Crystals that contain aluminium: band gap and density

The table lists the band gap and density of 11 crystals that contain aluminium, calculated with r2SCAN+rVV10 in VASP 6.6.1. Mean atomic mass: from the formula, not computed.

| crystal | structure | mean atomic mass (u) | band gap (eV) | density (g/cm³) |
|---|---|---|---|---|
| Al2GaBi3 | Imm2 | 125 | 0.000 | 6.543 |
| Al4Sb3P | P-43m | 63 | 1.170 | 3.902 |
| Al2GaB3P3N3 | P-62m | 24 | 0.533 | 2.691 |
| Al2AuPd | Heusler | 89 | 0.000 | 9.950 |
| TiNbAl2 | Heusler | 49 | 0.000 | 4.969 |
| Al5BN6 | P-62m | 19 | 2.794 | 2.708 |
| ScAlN2 | P4/mmm | 25 | 1.109 | 4.145 |
| MgAl2PbO6 | P4/mmm | 38 | 0.000 | 6.282 |
| Al5GaP6 | P-4m2 | 33 | 1.840 | 2.656 |
| Y6AlGaC2 | Fm-3m | 65 | 0.000 | 4.731 |
| GaAlP2 | R3m | 40 | 1.832 | 3.253 |

- Where the density is higher, the band gap is usually smaller.
- One case against the trend: for Al4Sb3P the density is 3.902 g/cm³ and the band gap is 1.170 eV, for Al2GaB3P3N3 the density is 2.691 g/cm³ and the band gap is 0.533 eV. The higher density here comes with the larger band gap.
- Mean band gap: 1.479 eV for the 3 crystals that contain nitrogen, 0.605 eV for the rest.
- Similar density, different band gap: Al2GaB3P3N3 with 2.691 g/cm³ and 0.533 eV, Al5BN6 with 2.708 g/cm³ and 2.794 eV.